**Computed densities of states near the Fermi level of crystals of three elements**

For 6 crystals of three elements I calculated the densities of states near the Fermi level with revPBE, running the calculations in FLEUR. The results are in the table that follows. For the structures themselves I relied on a prior relaxation with PBE. The mean atomic mass is given by the formula and does not depend on the calculations.

```
crystal                   DOS within 0.2 eV of the Fermi level (states/eV per atom)  mean atomic mass (u)
CaVO3 (cubic perovskite)                                                       0.32                    28
TiNbSi2 (Pmmm)                                                                 0.60                    49
ZrMoN2 (P-6m2)                                                                 0.43                    54
Cr3Fe3Sn2 (P-6m2)                                                              0.69                    70
Mn2PdIr (P4/mmm)                                                               0.70                   102
LuPtBi (half-Heusler)                                                          0.09                   193
```

If I sort the crystals by mean atomic mass, the densities of states near the Fermi level show no clear pattern along the list. I find the highest density of states near the Fermi level for Mn2PdIr, 0.70 states/eV per atom, and the lowest for LuPtBi, 0.09 states/eV per atom.